## Crystals that contain zinc: density, formation energy and mean nearest-neighbour distance

The following values of density, formation energy and mean nearest-neighbour distance were calculated for 11 crystals that contain zinc with PBE, using VASP.

```
crystal,structure,density (g/cm³),formation energy (eV/atom),mean nearest-neighbour distance (Å)
Mg5ZnO6,Cmmm,4.0,-2.49,2.1205
Mg2ZnHgO4,P4mm,6.7,-1.62,2.0767
Zn3InAs2P,P-6m2,5.4,-0.06,2.5116
Zn6TeS5,Cm,4.4,-0.71,2.3779
Zn2HgO3,Cm,7.4,-0.99,2.0292
ZnSnSbP,Pmm2,5.0,-0.07,2.5341
TiZn2Pt,Heusler,10.5,-0.46,2.6746
Mg2ZnHgO4,Imm2,6.6,-1.62,2.0686
Zn4TeO3,P-43m,5.7,-0.94,2.1397
ScZnAuC2,P-4m2,7.2,0.85,2.2637
TiZnSeC,Pmm2,4.8,-0.19,2.1369
```

The largest mean nearest-neighbour distance in the table belongs to TiZn2Pt, at 2.6746 Å. The smallest mean nearest-neighbour distance belongs to Zn2HgO3, at 2.0292 Å. As a rule, though with exceptions, the crystals with a higher formation energy also have a larger mean nearest-neighbour distance. The tendency does not hold for ScZnAuC2 and TiZn2Pt. The formation energy of ScZnAuC2 is higher, 0.85 eV/atom against -0.46 eV/atom, but its mean nearest-neighbour distance, 2.2637 Å, is smaller than that of TiZn2Pt, 2.6746 Å.